## Computed values of ionisation energy and electron affinity for films with (110) faces

The following values of ionisation energy and electron affinity were computed for 16 films with (110) faces. All calculations were performed with r2SCAN in the unnamed plane-wave code.

```
crystal          crystal structure                   film  ionisation energy (eV)  electron affinity (eV)
HfSnO4(110)               I4_1/amd                  9.6 Å                     7.5                    4.89
Ag2O3(110)                    Fdd2                 16.2 Å                     6.4                    6.14
InAgSe2(110)                 I-42d                 12.9 Å                     5.8                    4.66
AlN(110)               zinc blende                 15.6 Å                     5.8                    2.52
NbVO4(110)                  I4_1md                  9.4 Å                     5.7                    5.23
InP(110)                         –  8 Å, P at the surface                     5.5                    3.90
BeSnAs2(110)                 I-42d                  7.9 Å                     5.2                    4.48
SiGe(110)              zinc blende        3.9 Å, H-capped                     5.1                    2.70
Cd2Ge2As3N(110)                  –  8 Å, N at the surface                     5.1                    4.32
HgTe(110)              zinc blende                  6.9 Å                     5.1                    4.08
Ge(110)                    diamond       14.3 Å, H-capped                     4.4                    3.56
ZrCoBi(110)           half-Heusler                  4.4 Å                     4.0                    3.64
ScPdSb(110)           half-Heusler                  8.9 Å                     3.9                    3.68
CaMgGe(110)           half-Heusler                 19.2 Å                     3.7                    2.88
Li4HN(110)                  I4_1/a                  5.1 Å                     3.4                    1.42
Ba3ZnN2O(110)               P4/mmm                 14.4 Å                     2.4                    1.80
```

At one end of the range lies HfSnO4(110), whose ionisation energy of 7.5 eV is the highest in the table. At the other end lies Ba3ZnN2O(110), with 2.4 eV. A tendency can be seen in the table: where the ionisation energy is higher, the electron affinity is usually larger too. The trend does not hold for AlN(110) and Cd2Ge2As3N(110): although AlN(110) has the higher ionisation energy of the two (5.8 eV against 5.1 eV), its electron affinity of 2.52 eV is smaller than the 4.32 eV of Cd2Ge2As3N(110).